Point defects in crystals that contain oxygen: substitution energy, maximum gap near the Fermi level and maximum atomic spin moment

The table lists the substitution energy, maximum gap near the Fermi level and maximum atomic spin moment of 17 point defects in crystals that contain oxygen. All values were calculated with PBEsol in ABINIT.

```
crystal    crystal structure                      defect  substitution energy (eV)  max. gap near the Fermi level (eV)  max. spin moment of an atom (μB)
ZnCdSnO4                Imma  In-doped, cell of 28 atoms                       1.6                                 0.5                             0.114
SnSO                   P2_13  Sc-doped, cell of 24 atoms                      -3.5                                 0.6                             0.062
Li2TaNbO6                 R3  Pd-doped, cell of 40 atoms                       5.3                                 0.9                             0.714
Ga2TeSO                 Imm2  As-doped, cell of 30 atoms                       1.3                                 0.9                             0.322
TiSnO4                  Cmmm   V-doped, cell of 24 atoms                       2.4                                 1.1                             0.872
Sc2GaInO6                 R3  Pb-doped, cell of 40 atoms                       3.4                                 1.6                             0.212
Ba2ZrO4               I4/mmm  Bi-doped, cell of 35 atoms                       8.0                                 1.7                             0.178
HfSO                   P2_13  As-doped, cell of 24 atoms                       3.3                                 1.7                             0.266
AlGa2InO6                 R3  Cd-doped, cell of 40 atoms                       7.1                                 2.0                             0.109
Zn2SiO4                I-42d  In-doped, cell of 28 atoms                       7.0                                 2.1                             0.108
AlBiO3                   R3c  Hg-doped, cell of 40 atoms                       9.3                                 2.1                             0.152
HfSiO4                 F-43m  Ag-doped, cell of 24 atoms                      12.3                                 2.3                             0.156
AlGaO3                    R3   N-doped, cell of 40 atoms                       5.0                                 2.6                             0.635
Al3GaO6                   R3   W-doped, cell of 40 atoms                       6.7                                 3.5                             2.058
Li2SiO3               Cmc2_1  Al-doped, cell of 36 atoms                       2.8                                 5.0                             0.268
Al2O3                   R-3c  Zr-doped, cell of 40 atoms                       2.9                                 5.4                             0.554
SiCO4                 C222_1   B-doped, cell of 24 atoms                      -1.8                                 6.3                             0.158
```

Across the table, the maximum gap near the Fermi level does not predict the maximum atomic spin moment in any clear way. W-doped Al3GaO6 has the largest maximum atomic spin moment, at 2.058 μB, and Sc-doped SnSO the smallest, at 0.062 μB.